Data brief: ionisation energy and surface energy of films with (11-20) faces

This brief records the ionisation energy and surface energy calculated for 11 films with (11-20) faces. All values came from PBE calculations run in GPAW.

| crystal | crystal structure | film | ionisation energy (eV) | surface energy (J/m²) |
|---|---|---|---|---|
| Na3BrCl2(11-20) | P-6m2 | 6.0 Å | 6.2 | 0.3 |
| ZnCdSeS(11-20) | R3m | 8.2 Å | 5.9 | 0.2 |
| K2NaCl3(11-20) | P-3m1 | 6.5 Å | 5.8 | 0.3 |
| Tl3ICl2(11-20) | P-6m2 | 9.2 Å | 5.3 | 0.1 |
| AlInBAs3(11-20) | P3m1 | 7.9 Å | 5.0 | 0.3 |
| GaInAs2(11-20) | R3m | 6.3 Å | 5.0 | 0.5 |
| CsRbF2(11-20) | R-3m | 6.3 Å | 5.0 | 0.3 |
| SiSnC2(11-20) | R3m | 6.7 Å | 5.0 | 1.8 |
| Al2TeC(11-20) | R3m | 5.5 Å | 4.4 | 0.7 |
| Sr2AgAuBi2(11-20) | P-6m2 | 9.8 Å | 3.8 | 0.6 |
| SrMg2N2(11-20) | P-3m1 | 5.5 Å | 3.3 | 1.4 |

- In general, the surface energy was lower where the ionisation energy was higher.
- Na3BrCl2(11-20) (ionisation energy 6.2 eV, surface energy 0.3 J/m²) and Tl3ICl2(11-20) (ionisation energy 5.3 eV, surface energy 0.1 J/m²) did not fit: the crystal with the higher ionisation energy had the higher surface energy.
- Averaged over the 3 crystals that contain chlorine, the ionisation energy was 5.8 eV, against 4.7 eV for the rest.
- The ionisation energy was highest for Na3BrCl2(11-20), with 6.2 eV, and lowest for SrMg2N2(11-20), with 3.3 eV.